**Volume per atom and density of crystals of space group P4mm**

We ran r2SCAN calculations in GPAW 26.7.0 for 11 crystals of space group P4mm. The table shows the resulting volume per atom and density.

```
crystal     volume per atom (Å³)  density (g/cm³)
NaSr2SiBr                  43.44              2.3
Ti2SiPbO6                  13.50              5.3
TiNb2NiCu6                 13.26              8.4
MgCdPb2O4                  16.54              7.7
Ba2VPN4                    15.28              5.6
TaWMo2N2                   12.15             13.3
BaPd2BiAs                  25.22              8.3
Pd2SiGe                    15.04              8.7
GaTlTeSe                   27.50              7.3
Ca4SnBi                    33.37              4.0
Ti2TaWN2                   12.31             11.0
```

The volume per atom and the density mostly run against each other: a larger volume per atom usually means a lower density. Not all crystals follow this. BaPd2BiAs has a larger volume per atom than Ti2SiPbO6, 25.22 Å³ against 13.50 Å³. Its density, 8.3 g/cm³, is still higher than the 5.3 g/cm³ of Ti2SiPbO6. BaPd2BiAs is denser than Ti2SiPbO6 even with a larger volume per atom. Its atoms weigh 126.8 u on average, against 42.7 u for Ti2SiPbO6. Density is the mean atomic mass over the volume per atom, so the heavier atoms decide it. In volume per atom, TaWMo2N2 sits at the bottom with 12.15 Å³. NaSr2SiBr sits at the top with 43.44 Å³. For the 3 crystals that contain titanium, the volume per atom averages 13.02 Å³. The remaining crystals average 23.57 Å³.